## Calculated volume per atom and density of crystals that contain manganese

Using SevenNet and SevenNet-0, we obtained the volume per atom and density of 12 crystals that contain manganese, listed in the table that follows. The mean atomic mass needs no calculation beyond the formula of each crystal.

<table>
<tr><th>crystal</th><th>structure</th><th>mean atomic mass (u)</th><th>volume per atom (Å³)</th><th>density (g/cm³)</th></tr>
<tr><td>MnCo2Sn3</td><td>Imma</td><td>88</td><td>18.000</td><td>8.13</td></tr>
<tr><td>MnCdSe2</td><td>P3m1</td><td>81</td><td>27.925</td><td>4.84</td></tr>
<tr><td>MnCoNi5Pt</td><td>Pmmm</td><td>75</td><td>11.663</td><td>10.72</td></tr>
<tr><td>MnCuS2</td><td>R-3m</td><td>46</td><td>15.178</td><td>4.99</td></tr>
<tr><td>MnCoNi5Ir</td><td>Pmmm</td><td>75</td><td>11.511</td><td>10.81</td></tr>
<tr><td>Nb3Mn8Al</td><td>P3m1</td><td>62</td><td>13.002</td><td>7.93</td></tr>
<tr><td>Mn2FeNi9</td><td>P4/mmm</td><td>58</td><td>11.200</td><td>8.57</td></tr>
<tr><td>TiVMnFe</td><td>P4mm</td><td>52</td><td>12.250</td><td>7.10</td></tr>
<tr><td>MnIn2O4</td><td>spinel</td><td>50</td><td>13.800</td><td>5.99</td></tr>
<tr><td>MnCo</td><td>WC type</td><td>57</td><td>10.392</td><td>9.10</td></tr>
<tr><td>Mn2CoNiP2</td><td>P2_1/m</td><td>48</td><td>11.306</td><td>7.09</td></tr>
<tr><td>MnGaNi2</td><td>Heusler</td><td>61</td><td>12.158</td><td>8.27</td></tr>
</table>

As a rule, though not a strict one, the volume per atom decreases as the density increases. One departure concerns MnCo2Sn3 and Mn2CoNiP2. With 8.13 g/cm³, MnCo2Sn3 has a higher density than Mn2CoNiP2 with 7.09 g/cm³, but its volume per atom is larger: 18.000 Å³ compared with 11.306 Å³. The higher density of MnCo2Sn3 comes from its heavier atoms. Its mean atomic mass is 88 u, compared with 48 u for Mn2CoNiP2, and this more than makes up for its larger volume per atom. MnCoNi5Pt and Mn2FeNi9 form a further exception. At 10.72 g/cm³, MnCoNi5Pt has a higher density than Mn2FeNi9, which reaches 8.57 g/cm³. Its volume per atom, however, is larger than that of Mn2FeNi9, with 11.663 Å³ against 11.200 Å³. MnCoNi5Pt takes up more volume per atom than Mn2FeNi9, yet it is denser. The reason is the mean atomic mass, which is 75 u for MnCoNi5Pt and 58 u for Mn2FeNi9. Looking at the volume per atom, the largest value belongs to MnCdSe2 (27.925 Å³) and the smallest to MnCo (10.392 Å³).